## Crystals of three elements compared by density of states near the Fermi level and maximum atomic spin moment

Listed below are 7 crystals of three elements with their density of states near the Fermi level and maximum atomic spin moment, each worked out in VASP with LDA+SOC. For the geometry, we relied on structures that had already been relaxed with r2SCAN.

| crystal | DOS within 0.2 eV of the Fermi level (states/eV per atom) | max. spin moment of an atom (μB) |
|---|---|---|
| NiBiO3 (Imma) | 0.5 | 0.01 |
| SrRuO3 (I4/mcm) | 0.7 | 0.85 |
| Mn2SiGe (P2_1) | 0.9 | 1.08 |
| Fe2NiSe4 (C2/m) | 1.0 | 1.92 |
| Mn6AlNi (Pm-3) | 1.9 | 2.27 |
| Fe2CoPt5 (I4/mmm) | 1.0 | 2.96 |
| Fe2NiPt5 (I4/mmm) | 1.2 | 3.01 |

The density of states near the Fermi level ranges from 0.5 states/eV per atom for NiBiO3 up to 1.9 states/eV per atom for Mn6AlNi. As a rule of thumb, the maximum atomic spin moment tends to be larger where the density of states near the Fermi level is higher. There are exceptions. Not all crystals follow this pattern. The density of states near the Fermi level is higher for Mn6AlNi (1.9 states/eV per atom) than for Fe2CoPt5 (1.0 states/eV per atom), whereas the maximum atomic spin moment of Mn6AlNi (2.27 μB) is smaller than that of Fe2CoPt5 (2.96 μB).